# Crystals that contain tellurium: minimum optical phonon frequency and maximum zone-centre phonon frequency without LO shift

Calculations with PET-OMAD-S in UPET gave the minimum optical phonon frequency and maximum zone-centre phonon frequency without LO shift of 10 crystals that contain tellurium. The table shows the results.

<table>
<tr><th>crystal</th><th>structure</th><th>min. optical phonon at Γ (cm⁻¹)</th><th>max. phonon at Γ, no LO shift (cm⁻¹)</th></tr>
<tr><td>InBiTe</td><td>P3m1</td><td>22.7</td><td>130</td></tr>
<tr><td>GeSn2Te2Se</td><td>P3m1</td><td>43.6</td><td>152</td></tr>
<tr><td>MgSn2Pb3Te6</td><td>C2/m</td><td>28.2</td><td>170</td></tr>
<tr><td>Cd2TeSe</td><td>P3m1</td><td>29.1</td><td>173</td></tr>
<tr><td>Ga2GeTe4</td><td>I-4m2</td><td>-66.8</td><td>192</td></tr>
<tr><td>ZnTe</td><td>P6_422</td><td>47.6</td><td>204</td></tr>
<tr><td>Cd6Te2SeS3</td><td>P31m</td><td>30.0</td><td>261</td></tr>
<tr><td>ZnBeHgTe3</td><td>P3m1</td><td>18.1</td><td>464</td></tr>
<tr><td>Na4Au2TeC</td><td>Amm2</td><td>19.2</td><td>604</td></tr>
<tr><td>ZnTeH4N2</td><td>P2_1</td><td>40.0</td><td>3311</td></tr>
</table>

The maximum zone-centre phonon frequency without LO shift and the minimum optical phonon frequency show no clear relation in this table. The maximum zone-centre phonon frequency without LO shift is highest for ZnTeH4N2, at 3311 cm⁻¹. It is lowest for InBiTe, at 130 cm⁻¹. Imaginary phonon frequencies appear in the table with a minus sign. Their presence means this form of the structure is not stable.